**Data for crystals that contain bismuth: minimum direct gap, formation energy and density**

The following table contains calculated values of the minimum direct gap, formation energy and density for 9 crystals that contain bismuth. The calculations were carried out in the unnamed code with PBEsol.

```
crystal     structure  minimum direct gap (eV)  formation energy (eV/atom)  density (g/cm³)
KBiS2            R-3m                     1.71                       −0.84             4.88
Ca2TaBiO6        Pmm2                     2.01                       −2.43             5.77
GaCu2BiSe4        I-4                     0.97                       −0.27             6.19
NaZr2BiO6          R3                     3.25                       −2.65             6.28
NaBiO3           R-3c                     0.49                       −1.15             6.98
CdBiBrO2       P2_1/m                     2.77                       −1.20             7.23
ScBiO3            R3c                     3.16                       −2.43             7.44
TlBiTe2          R-3m                     0.22                       −0.27             8.23
KHf2BiO6        I-42m                     2.47                       −2.67             8.70
```

Crystals with a larger minimum direct gap mostly have a lower formation energy. ScBiO3 and KHf2BiO6 run against this tendency. Although ScBiO3 has the larger minimum direct gap (3.16 eV, compared with 2.47 eV for KHf2BiO6), its formation energy of −2.43 eV/atom is higher than the −2.67 eV/atom of KHf2BiO6. Taken together, the 6 crystals that contain oxygen give a mean formation energy of −2.09 eV/atom, the remaining ones a mean of −0.46 eV/atom.